# Density of states near the Fermi level and Fermi velocity across a set of crystals that contain nickel

In this section we turn to 17 crystals that contain nickel, whose density of states near the Fermi level and Fermi velocity were calculated with r2SCAN using VASP and are set out in the table below. It should be said that the structures were not relaxed in these calculations but had been relaxed beforehand with PBE.

```json
[
  {"crystal": "FeCoNi2", "structure": "Pmm2", "DOS within 0.2 eV of the Fermi level (states/eV per atom)": 0.90, "mean Fermi velocity (×10⁵ m/s)": 2.968},
  {"crystal": "FeCoNi", "structure": "P3m1", "DOS within 0.2 eV of the Fermi level (states/eV per atom)": 0.99, "mean Fermi velocity (×10⁵ m/s)": 2.994},
  {"crystal": "NiCu2Pt", "structure": "Pmm2", "DOS within 0.2 eV of the Fermi level (states/eV per atom)": 0.75, "mean Fermi velocity (×10⁵ m/s)": 3.375},
  {"crystal": "FeCo2Ni", "structure": "Cmmm", "DOS within 0.2 eV of the Fermi level (states/eV per atom)": 0.78, "mean Fermi velocity (×10⁵ m/s)": 3.411},
  {"crystal": "CoNiPt2", "structure": "Pmmm", "DOS within 0.2 eV of the Fermi level (states/eV per atom)": 0.96, "mean Fermi velocity (×10⁵ m/s)": 3.413},
  {"crystal": "NiAg2Ru", "structure": "R3m", "DOS within 0.2 eV of the Fermi level (states/eV per atom)": 0.93, "mean Fermi velocity (×10⁵ m/s)": 3.549},
  {"crystal": "CoNiCu", "structure": "I4mm", "DOS within 0.2 eV of the Fermi level (states/eV per atom)": 0.73, "mean Fermi velocity (×10⁵ m/s)": 3.717},
  {"crystal": "NiCuMo", "structure": "P3m1", "DOS within 0.2 eV of the Fermi level (states/eV per atom)": 1.10, "mean Fermi velocity (×10⁵ m/s)": 3.852},
  {"crystal": "FeNi2Mo", "structure": "P4/mmm", "DOS within 0.2 eV of the Fermi level (states/eV per atom)": 0.66, "mean Fermi velocity (×10⁵ m/s)": 3.954},
  {"crystal": "NbNi3", "structure": "I4/mmm", "DOS within 0.2 eV of the Fermi level (states/eV per atom)": 0.41, "mean Fermi velocity (×10⁵ m/s)": 4.143},
  {"crystal": "MnCoNiPd", "structure": "Pmmm", "DOS within 0.2 eV of the Fermi level (states/eV per atom)": 0.53, "mean Fermi velocity (×10⁵ m/s)": 4.624},
  {"crystal": "MnAl2Ni", "structure": "P4/mmm", "DOS within 0.2 eV of the Fermi level (states/eV per atom)": 0.47, "mean Fermi velocity (×10⁵ m/s)": 4.719},
  {"crystal": "MnFeNiPt", "structure": "Pmmm", "DOS within 0.2 eV of the Fermi level (states/eV per atom)": 0.51, "mean Fermi velocity (×10⁵ m/s)": 4.844},
  {"crystal": "GaNiAgPd", "structure": "Cm", "DOS within 0.2 eV of the Fermi level (states/eV per atom)": 0.47, "mean Fermi velocity (×10⁵ m/s)": 5.533},
  {"crystal": "NiGe", "structure": "Pmmn", "DOS within 0.2 eV of the Fermi level (states/eV per atom)": 0.31, "mean Fermi velocity (×10⁵ m/s)": 6.205},
  {"crystal": "In2NiSn", "structure": "P3m1", "DOS within 0.2 eV of the Fermi level (states/eV per atom)": 0.50, "mean Fermi velocity (×10⁵ m/s)": 7.184},
  {"crystal": "ZnInNiSb", "structure": "P3m1", "DOS within 0.2 eV of the Fermi level (states/eV per atom)": 0.37, "mean Fermi velocity (×10⁵ m/s)": 8.013}
]
```

The highest density of states near the Fermi level in the table belongs to NiCuMo and the lowest to NiGe, the two values being 1.10 states/eV per atom and 0.31 states/eV per atom. Comparing the density of states near the Fermi level with the Fermi velocity, one finds that a higher density of states near the Fermi level goes with a lower Fermi velocity in most of the table. Compare NiCuMo and NiCu2Pt. Although the density of states near the Fermi level of NiCuMo is higher (1.10 states/eV per atom against 0.75 states/eV per atom), its Fermi velocity (3.852 ×10⁵ m/s) is higher than the 3.375 ×10⁵ m/s of NiCu2Pt. Among the 3 crystals that contain copper, the density of states near the Fermi level is 0.86 states/eV per atom on average, while the remaining crystals give a mean of 0.63 states/eV per atom.